For 10 crystals of space group P-6m2, the table gives the maximum zone-centre phonon frequency without LO shift, mean nearest-neighbour distance and minimum optical phonon frequency as calculated with PBE in GPAW. Unlike the other columns, the mean atomic mass is fixed by the chemical formula.

| crystal | max. phonon at Γ, no LO shift (cm⁻¹) | mean nearest-neighbour distance (Å) | mean atomic mass (u) | min. optical phonon at Γ (cm⁻¹) |
|---|---|---|---|---|
| Sc2BeP2S | 908.62 | 2.317 | 32.2 | 37.5 |
| NbVC2 | 664.77 | 2.174 | 42.0 | 184.9 |
| BaCaO2 | 456.34 | 2.563 | 52.4 | 113.5 |
| Ba2ScAsC | 259.60 | 2.819 | 81.3 | 12.4 |
| Li3BrCl2 | 401.11 | 2.628 | 28.6 | 15.8 |
| BaAlGe | 329.19 | 2.900 | 79.0 | 46.1 |
| Sc2BeP2Te | 886.46 | 2.374 | 48.1 | 61.7 |
| Sc2BeP2Se | 899.57 | 2.338 | 40.0 | 50.4 |
| Ge3Sn | 266.43 | 2.534 | 84.1 | 35.8 |
| CaPbO2 | 443.90 | 2.489 | 69.8 | 82.0 |

In most cases, a crystal whose mean nearest-neighbour distance is larger has a lower maximum zone-centre phonon frequency without LO shift. Li3BrCl2 and Ge3Sn run against this tendency. Li3BrCl2 has the larger mean nearest-neighbour distance, 2.628 Å against 2.534 Å, but its maximum zone-centre phonon frequency without LO shift, 401.11 cm⁻¹, is higher than the 266.43 cm⁻¹ of Ge3Sn. Along Sc2BeP2S 908.62 cm⁻¹, Sc2BeP2Se 899.57 cm⁻¹, Sc2BeP2Te 886.46 cm⁻¹, the maximum zone-centre phonon frequency without LO shift drops at each step as one element is replaced by the next in its group.